For 7 crystals of space group Immm, we calculated the phonon-limited resistivity at 300 K and transverse speed of sound with PBEsol, using the unnamed code. The results are collected in the following table.

```
crystal   resistivity from phonons at 300 K (μΩ cm)  transverse speed of sound (km/s)
Nb2CuSi2                                       23.8                              3.94
Cu2Ru                                          11.7                              2.52
Nb2NiSi2                                       26.3                              4.33
Nb2PtSi2                                       25.2                              3.47
Rh2Ru                                           7.5                              3.96
Sc2AlSi2                                       19.3                              4.61
PdW2B2                                         30.4                              3.10
```

For these crystals, the transverse speed of sound and the phonon-limited resistivity at 300 K appear to be unrelated. The transverse speed of sound is highest for Sc2AlSi2 (4.61 km/s) and lowest for Cu2Ru (2.52 km/s). Averaged over the 4 crystals that contain silicon, the transverse speed of sound is 4.09 km/s. For the remaining crystals the mean is 3.19 km/s.